The table below gives the formation energy and Debye temperature of 8 crystals of space group I4/mmm, all calculated with PBEsol in the unnamed code.

| crystal | formation energy (eV/atom) | elastic Debye temperature (K) |
|---|---|---|
| Ba8As4H2O | -1.20 | 209.24 |
| ThPd2Ge2 | -0.86 | 276.95 |
| LaScP | -1.09 | 281.34 |
| Sc2Ga4FeGe2 | -0.52 | 355.94 |
| Ba8Bi4H2O | -1.16 | 182.79 |
| Al4Co2RhRu | -0.75 | 598.75 |
| LiAu8 | -0.16 | 165.28 |
| Ba8Sb4H2O | -1.23 | 206.18 |

The Debye temperature ranges from 165.28 K for LiAu8 up to 598.75 K for Al4Co2RhRu. I can't see any clear relation between Debye temperature and formation energy in this table. The 3 crystals that contain barium have a mean Debye temperature of 199.40 K, compared with 335.65 K for the rest.